For 6 crystals that contain lead, we calculated the densities of states near the Fermi level with PBEsol+SOC, using VASP, and the results are collected in the table below. All structures had previously been relaxed with PBE, a different method from the one used for the properties. No calculation is needed for the mean atomic mass, which follows from the formula of each crystal.

\begin{tabular}{lrrr}
\hline
crystal & structure & DOS within 0.2 eV of the Fermi level (states/eV per atom) & mean atomic mass (u) \\
\hline
Ge9Pb & Imm2 & 0.1 & 86.1 \\
ZnPb2TeS2 & I4mm & 0.2 & 111.9 \\
HgPb2TeS2 & I4mm & 0.3 & 134.5 \\
AuPbO2 & P6\_3/mmc & 0.4 & 109.0 \\
SiPb & I-4m2 & 0.5 & 117.6 \\
LaGePb & P-6m2 & 0.6 & 139.6 \\
\hline
\end{tabular}

There is a broad tendency for the mean atomic mass to be higher in crystals whose density of states near the Fermi level is higher. The trend does not hold for AuPbO2 and ZnPb2TeS2. Although the density of states near the Fermi level of AuPbO2, 0.4 states/eV per atom, is higher than that of ZnPb2TeS2, 0.2 states/eV per atom, its mean atomic mass is lower, at 109.0 u against 111.9 u.